## Surface energy and mean nearest-neighbour distance in a set of films that contain silicon

Using MACE-MPA-0+D3(BJ) in MACE, the surface energy and mean nearest-neighbour distance were calculated for 16 films that contain silicon, and these values make up the table below.

| crystal | crystal structure | film | surface energy (J/m²) | mean nearest-neighbour distance (Å) |
|---|---|---|---|---|
| CoSi(001) | P2_13 | 13.2 Å | 2.9 | 2.290 |
| MgSiN2(110) | I-42d | 6.5 Å | 2.7 | 1.780 |
| W2MoSi6(001) | C222 | 13.2 Å | 2.6 | 2.525 |
| NiRuSi2(001) | P2_1 | 4.6 Å | 2.3 | 2.382 |
| CoIrSi2(001) | P2_1 | 4.6 Å | 2.3 | 2.363 |
| Ge2SiN4(010) | P2_1/m | 6.1 Å | 2.2 | 1.727 |
| Si2N2O(010) | Cmc2_1 | 8.3 Å | 2.2 | 1.648 |
| Al2Ga2SiO8(001) | C2/m | 14.9 Å | 1.7 | 1.791 |
| MgSiO3(001) | C2/c | 7.4 Å | 1.5 | 1.701 |
| SiGeO4(100) | P-42_1m | 6.5 Å | 1.4 | 1.776 |
| HfSiO4(100) | Pmn2_1 | 8.9 Å | 1.3 | 1.802 |
| SrSi2(001) | P4_132 | 4.9 Å | 1.0 | 2.633 |
| Mg4SiGe(101) | P4/mmm | 7.2 Å | 0.9 | 2.675 |
| SnSiO4(100) | P-42_1m | 4.5 Å | 0.7 | 1.699 |
| SiPbO4(100) | Pmn2_1 | 9.0 Å | 0.2 | 1.832 |
| ZnSiO3(11-20) | R3m | 9.4 Å | 0.1 | 1.755 |

In this table, the surface energy and the mean nearest-neighbour distance do not seem to be related in any clear way.